The table lists the density of states near the Fermi level and volume per atom of 16 crystals of four elements, calculated with LDA in SIESTA 5.4.2.

| crystal | structure | DOS within 0.2 eV of the Fermi level (states/eV per atom) | volume per atom (Å³) |
|---|---|---|---|
| TiTa2W2C5 | C2/m | 0.33 | 10.30 |
| Ga3AsPN | P3m1 | 0.08 | 17.72 |
| CaLiAlP2 | Pmmm | 0.45 | 22.63 |
| SrCd2SbP | P3m1 | 0.03 | 25.14 |
| Re2Te2SeS | P3m1 | 0.76 | 20.48 |
| Ti2AlPd3Cl2 | I-4m2 | 0.57 | 17.35 |
| Si4Ge2PbC3 | Imm2 | 0.18 | 15.87 |
| GaSbTe2Se | C2/m | 0.34 | 26.82 |
| NiCuPdSn | Pmmm | 0.42 | 13.64 |
| Cd2Ge2TeS3 | Pmmm | 0.12 | 20.95 |
| Cd2Sn2TeS3 | Pmmm | 0.16 | 23.04 |
| MgSiI2O2 | Pmm2 | 0.18 | 18.36 |
| WMoP2Br2 | P-6m2 | 0.86 | 17.54 |
| NbReSe2S2 | P3m1 | 0.81 | 18.47 |
| Ti2AlPd3I2 | I-4m2 | 0.87 | 19.97 |
| ZrSi4Ge4C | R3m | 0.46 | 19.09 |

The density of states near the Fermi level is highest for Ti2AlPd3I2 and lowest for SrCd2SbP, at 0.87 states/eV per atom and 0.03 states/eV per atom respectively. Within this set, the density of states near the Fermi level gives no useful indication of the volume per atom. Within the table, the 3 crystals that contain cadmium show a mean density of states near the Fermi level of 0.10 states/eV per atom, compared with 0.49 states/eV per atom for those that do not.